### Computed values for crystals of space group Imm2: estimated Vickers hardness and mean nearest-neighbour distance

These are my SevenNet-l3i5 results from SevenNet for 9 crystals of space group Imm2, listing the estimated Vickers hardness and mean nearest-neighbour distance of each.

| crystal | estimated Vickers hardness (GPa) | mean nearest-neighbour distance (Å) |
|---|---|---|
| AlIn2SbAs2 | 3.1 | 2.6353 |
| In3As2P | 3.7 | 2.6177 |
| Ge7Sn3 | 2.7 | 2.5467 |
| Al3As2P | 5.1 | 2.4117 |
| SiGe | 5.8 | 2.4088 |
| AlB2Sb3 | 5.2 | 2.3823 |
| AlIn2P2N | 4.5 | 2.2836 |
| Si3GeC2 | 10.8 | 2.0178 |
| AlB2N3 | 25.1 | 1.6271 |

Of all the entries, AlIn2SbAs2 comes out with the largest mean nearest-neighbour distance (2.6353 Å), while the smallest mean nearest-neighbour distance belongs to AlB2N3 (1.6271 Å). Crystals with a larger mean nearest-neighbour distance mostly have a lower estimated Vickers hardness, though not in every case. It doesn't hold for every pair. For SiGe I get a mean nearest-neighbour distance of 2.4088 Å and an estimated Vickers hardness of 5.8 GPa, for AlIn2P2N a mean nearest-neighbour distance of 2.2836 Å and an estimated Vickers hardness of 4.5 GPa, so SiGe has the larger mean nearest-neighbour distance but its estimated Vickers hardness is higher.